## Computed values for crystals that contain silicon: Young's modulus and Poisson's ratio

Below are the Young's modulus and Poisson's ratio of 13 crystals that contain silicon. None of these numbers comes from experiment. They were all calculated in VASP at the AM05 level.

| crystal | Young's modulus (GPa) | Poisson's ratio |
|---|---|---|
| W2MoSi6 (C222) | 404.81 | 0.22 |
| Si7Ge (P-43m) | 148.47 | 0.22 |
| TiSiO4 (F-43m) | 72.50 | 0.40 |
| LiPd2Si (Heusler) | 132.44 | 0.36 |
| NiSi2 (fluorite) | 146.66 | 0.35 |
| NiSi2 (I4/mmm) | 59.46 | 0.44 |
| SiO2 (P3_221) | 84.94 | 0.01 |
| Mg2Si (antifluorite) | 109.82 | 0.18 |
| OsSi (CsCl type) | 393.80 | 0.30 |
| SiC (zinc blende) | 434.65 | 0.17 |
| Sr2SiO4 (I4/mmm) | 205.65 | 0.24 |
| Si3Ge5 (P-43m) | 132.23 | 0.21 |
| SiGe7 (P-43m) | 119.62 | 0.21 |

In this table, knowing the Poisson's ratio of a crystal tells you little about its Young's modulus. The two are not clearly linked.